### Density, minimum optical phonon frequency and maximum zone-centre phonon frequency without LO shift of crystals that contain antimony

For 7 crystals that contain antimony, the density, minimum optical phonon frequency and maximum zone-centre phonon frequency without LO shift were calculated with PET-OMAD-S, using UPET. The results are gathered in the table below. Unlike the other columns, the mean atomic mass does not come from the calculations but from the formula of each crystal.

| crystal | structure | mean atomic mass (u) | density (g/cm³) | min. optical phonon at Γ (cm⁻¹) | max. phonon at Γ, no LO shift (cm⁻¹) |
|---|---|---|---|---|---|
| Nb2SbPO10 | Pm | 35.61 | 4.269 | -223 | 1012 |
| AlSbAsN | P3m1 | 59.42 | 4.822 | -196 | 657 |
| Na4Sb3Br3 | Cm | 69.70 | 3.843 | -51 | 195 |
| Ga4SbAs2N | Pmm2 | 70.56 | 5.704 | 49 | 414 |
| InGeSbSe4 | I-4m2 | 89.30 | 6.008 | -98 | 186 |
| BaCaSb4 | Pm | 110.74 | 5.976 | 46 | 187 |
| In4Sb3As | Amm2 | 112.44 | 5.672 | 35 | 195 |

There is a tendency in the table for the maximum zone-centre phonon frequency without LO shift to be lower where the mean atomic mass is higher. An exception is In4Sb3As. Its mean atomic mass (112.44 u) is higher than that of InGeSbSe4 (89.30 u), while its maximum zone-centre phonon frequency without LO shift (195 cm⁻¹) is higher than that of InGeSbSe4 (186 cm⁻¹). Among the crystals in the table, Nb2SbPO10 has the highest maximum zone-centre phonon frequency without LO shift (1012 cm⁻¹), and InGeSbSe4 has the lowest maximum zone-centre phonon frequency without LO shift (186 cm⁻¹). The table gives the phonon frequencies of the structure. Negative values here are imaginary frequencies, which indicate that the structure is not stable in this arrangement.